Below are 6 crystals of space group P3m1 with their minimum direct gaps, as calculated using VASP with r2SCAN+rVV10. Relaxation of the crystal structures had been carried out with r2SCAN beforehand. Mean atomic masses were derived from the formulas, not obtained from the calculations.

```
crystal,mean atomic mass (u),minimum direct gap (eV)
Zn3Cd3Te5Se,104.2,0.715
TiZnN2,35.3,1.642
HfSi3O8,32.6,4.877
CaTiN2,29.0,2.362
MgTiN2,25.0,2.124
AlBN2,16.5,5.647
```

Minimum direct gap ranges from 0.715 eV for Zn3Cd3Te5Se up to 5.647 eV for AlBN2. Crystals with a larger minimum direct gap mostly have a lower mean atomic mass, though not in every case. Against the tendency, HfSi3O8 shows a larger minimum direct gap than MgTiN2 (4.877 eV vs. 2.124 eV), while its mean atomic mass is higher (32.6 u vs. 25.0 u).